For 18 crystals that contain oxygen, I calculated the density and mean nearest-neighbour distance with PET-OMat-S as implemented in UPET 0.3.1. The results are collected in the following table. The mean atomic mass follows from the formula alone and is not a result of the calculations.

```json
[
  {"crystal": "SiO2 (P6_3/mmc)", "density (g/cm³)": 1.92, "mean atomic mass (u)": 20, "mean nearest-neighbour distance (Å)": 1.61},
  {"crystal": "Fe2OF3 (Cmcm)", "density (g/cm³)": 4.22, "mean atomic mass (u)": 31, "mean nearest-neighbour distance (Å)": 2.01},
  {"crystal": "Li2TaPO6 (R3)", "density (g/cm³)": 5.88, "mean atomic mass (u)": 32, "mean nearest-neighbour distance (Å)": 1.80},
  {"crystal": "TiNbO4 (Pc)", "density (g/cm³)": 4.90, "mean atomic mass (u)": 34, "mean nearest-neighbour distance (Å)": 1.99},
  {"crystal": "Ca2VSnO6 (P4/mmm)", "density (g/cm³)": 4.59, "mean atomic mass (u)": 35, "mean nearest-neighbour distance (Å)": 2.09},
  {"crystal": "NbVO4 (I-4m2)", "density (g/cm³)": 4.45, "mean atomic mass (u)": 35, "mean nearest-neighbour distance (Å)": 2.01},
  {"crystal": "BaZrAl2O6 (P2_1/c)", "density (g/cm³)": 4.48, "mean atomic mass (u)": 38, "mean nearest-neighbour distance (Å)": 1.89},
  {"crystal": "CuO (zinc blende)", "density (g/cm³)": 5.73, "mean atomic mass (u)": 40, "mean nearest-neighbour distance (Å)": 1.96},
  {"crystal": "SiSn3O8 (R-3)", "density (g/cm³)": 6.79, "mean atomic mass (u)": 43, "mean nearest-neighbour distance (Å)": 1.92},
  {"crystal": "LiTiSnBiO6 (R3)", "density (g/cm³)": 6.43, "mean atomic mass (u)": 48, "mean nearest-neighbour distance (Å)": 2.03},
  {"crystal": "ScTaO4 (Pnc2)", "density (g/cm³)": 6.71, "mean atomic mass (u)": 48, "mean nearest-neighbour distance (Å)": 1.97},
  {"crystal": "Zn3CdSO3 (Pm)", "density (g/cm³)": 5.16, "mean atomic mass (u)": 49, "mean nearest-neighbour distance (Å)": 2.06},
  {"crystal": "SrSnO3 (Pnma)", "density (g/cm³)": 6.13, "mean atomic mass (u)": 51, "mean nearest-neighbour distance (Å)": 2.18},
  {"crystal": "ZrHfO4 (P-42_1m)", "density (g/cm³)": 7.17, "mean atomic mass (u)": 56, "mean nearest-neighbour distance (Å)": 2.10},
  {"crystal": "La2Ta2O9 (C2/m)", "density (g/cm³)": 6.63, "mean atomic mass (u)": 60, "mean nearest-neighbour distance (Å)": 2.02},
  {"crystal": "RbTaO3 (cubic perovskite)", "density (g/cm³)": 7.76, "mean atomic mass (u)": 63, "mean nearest-neighbour distance (Å)": 2.20},
  {"crystal": "KBaTa2O6 (Fm-3m)", "density (g/cm³)": 7.75, "mean atomic mass (u)": 63, "mean nearest-neighbour distance (Å)": 2.21},
  {"crystal": "RbErO2 (R-3m)", "density (g/cm³)": 6.92, "mean atomic mass (u)": 71, "mean nearest-neighbour distance (Å)": 2.46}
]
```

The density and the mean atomic mass mostly rise together in this table: a higher density usually goes with a higher mean atomic mass. The tendency does not hold for Li2TaPO6 and BaZrAl2O6. The density of Li2TaPO6 is higher (5.88 g/cm³, against 4.48 g/cm³ for BaZrAl2O6). Its mean atomic mass is lower (32 u, against 38 u). The lower density of BaZrAl2O6 compared with Li2TaPO6 comes from its volume per atom, 14.04 Å³ against 9.09 Å³. This outweighs the heavier atoms of BaZrAl2O6. Another exception concerns SiSn3O8 and SrSnO3. Although the density of SiSn3O8 is higher (6.79 g/cm³ compared with 6.13 g/cm³), its mean atomic mass (43 u) is lower than that of SrSnO3 (51 u). I attribute the lower density of SrSnO3 to the space its atoms occupy. Its volume per atom is 13.78 Å³, while that of SiSn3O8 is 10.44 Å³, and this difference more than offsets the higher mean atomic mass of SrSnO3. A similar density does not imply a similar mean atomic mass, as SiSn3O8 and RbErO2 show: their densities are 6.79 g/cm³ and 6.92 g/cm³, their mean atomic masses 43 u and 71 u.